# Table of maximum instantaneous d-shell moment, quasiparticle mass enhancement and maximum lasting d-shell moment for crystals that contain chromium

The values below are maximum instantaneous d-shell moment, quasiparticle mass enhancement and maximum lasting d-shell moment of 17 crystals that contain chromium, computed with PBEsol+DMFT as implemented in w2dynamics 1.1.5 on the bands of Quantum ESPRESSO 7.5. A prior relaxation with r2SCAN provided the crystal structures for these calculations. The calculations assume a paramagnet at 600 K.

| crystal | structure | max. instantaneous moment of a d shell (μB) | mass enhancement | max. lasting moment of a d shell (μB) |
|---|---|---|---|---|
| ZnCr4Ga | P4/nmm | 2.26 | 1.61 | 0.8 |
| VCrNi8 | P4/m | 2.35 | 1.66 | 1.0 |
| Cr3Ge | P6_3/mmc | 1.96 | 1.37 | 0.3 |
| CrCo5 | Amm2 | 2.15 | 1.81 | 0.5 |
| Cr4BC | I422 | 1.90 | 1.25 | 0.2 |
| TiV3Cr8 | P-4m2 | 1.96 | 1.27 | 0.3 |
| CrIr | P4/mmm | 2.13 | 1.47 | 0.6 |
| Cr3Si | Pm-3n | 1.92 | 1.24 | 0.1 |
| Cr4AlGa | P4/nmm | 1.97 | 1.34 | 0.3 |
| Ta4Cr3RuN4 | I4mm | 1.94 | 1.24 | 0.3 |
| CrP | NiAs type | 1.90 | 1.33 | 0.3 |
| Cr4GaIn | P4/nmm | 2.36 | 1.78 | 1.0 |
| Cr2Ga | I4/mmm | 1.96 | 1.35 | 0.3 |
| CrP2 | C2/m | 1.84 | 1.16 | 0.1 |
| CrB3 | R-3m | 1.85 | 1.16 | 0.1 |
| TaCrN | P4/nmm | 1.87 | 1.20 | 0.0 |
| Cr4GaTl | P4/nmm | 2.57 | 2.06 | 1.4 |

In this table, quasiparticle mass enhancement and maximum instantaneous d-shell moment tend to rise together. Compare CrP and Ta4Cr3RuN4: the quasiparticle mass enhancement is 1.33 for CrP and 1.24 for Ta4Cr3RuN4, yet the maximum instantaneous d-shell moment of CrP, 1.90 μB, is smaller than that of Ta4Cr3RuN4, 1.94 μB. Averaged over the 5 crystals that contain gallium, the quasiparticle mass enhancement is 1.63, compared with 1.35 for the rest.